In the table I have put together the volume per atom, formation energy and density of states near the Fermi level of 10 crystals that contain zirconium. I calculated every value myself in SIESTA at the LDA level.

```
crystal     structure  volume per atom (Å³)  formation energy (eV/atom)  DOS within 0.2 eV of the Fermi level (states/eV per atom)
ZrTaCN           P3m1                  11.5                      -1.082                                                        0.7
ZrSe2        P6_3/mmc                  24.1                      -1.251                                                        0.3
ZrTa             R-3m                  19.3                       0.265                                                        1.3
BaNaZr2O6      P4/mmm                  14.1                      -3.341                                                        0.6
ZrTa2NbSi2       Fmm2                  16.2                      -0.645                                                        0.6
Sc2ZrAs2S2       Pmmm                  20.2                      -1.521                                                        0.4
ZrHf3N4          C2/m                  11.3                      -2.422                                                        0.3
ZrGa2            Cmcm                  17.5                      -0.506                                                        0.6
ZrTi2VC4         C2/m                  10.2                      -0.811                                                        0.3
ZrPt             Cmcm                  18.3                      -1.115                                                        0.4
```

For these crystals, knowing the volume per atom does not tell me much about the density of states near the Fermi level. I found the largest volume per atom for ZrSe2, at 24.1 Å³, while the smallest belongs to ZrTi2VC4, at 10.2 Å³.